For 9 point defects in crystals that contain indium I calculated the defect formation energy, maximum shift of a host atom and gap between filled and empty levels with PBE, using GPAW 26.7.0. The results are in the table.

| crystal | crystal structure | defect | defect formation energy (eV) | max. shift of a host atom (Å) | gap between filled and empty levels (eV) |
|---|---|---|---|---|---|
| KInBr2 | P-3m1 | In-on-K antisite, cell of 36 atoms | 2.147 | 0.03 | 2.51 |
| GaInAs2 | P-4m2 | Li interstitial, cell of 33 atoms | −0.165 | 0.06 | 0.00 |
| InBi2SbTe3Se3 | – | Se-on-Te antisite (next to 1 Bi and 2 In), sheet, cell of 20 atoms | −0.295 | 0.06 | 0.64 |
| ScIn3O6 | R3 | Sc-on-In antisite (site 2 of 3), cell of 30 atoms | −4.954 | 0.07 | 2.29 |
| NaInSO | Pmm2 | In-on-Na antisite, cell of 32 atoms | 1.573 | 0.08 | 0.54 |
| AlIn3P4 | P-43m | P-on-In antisite, cell of 32 atoms | 2.258 | 0.10 | 0.51 |
| AlGaInAs3 | Imm2 | Ga-on-In antisite, cell of 30 atoms | −0.228 | 0.13 | 0.28 |
| Ga5In2As7 | Cm | In vacancy (site 2 of 2), cell of 27 atoms | 3.001 | 0.40 | 0.00 |
| Ga2InSb3 | P3m1 | Sb vacancy (next to 3 Ga and 1 In), cell of 23 atoms | 2.188 | 1.17 | 0.00 |

- The maximum shift of a host atom and the gap between filled and empty levels tended to move in opposite directions: where the maximum shift of a host atom was larger, the gap between filled and empty levels was mostly smaller.
- One exception was the P-on-In antisite in AlIn3P4: its maximum shift of a host atom was larger than that of the Li interstitial in GaInAs2 (0.10 Å against 0.06 Å), yet its gap between filled and empty levels was larger (0.51 eV against 0.00 eV).
- Taking only the 4 crystals that contain gallium, I got a mean gap between filled and empty levels of 0.07 eV. The others gave a mean of 1.30 eV.

The defects were neutral, and their energies were for atoms exchanged with the pure elements.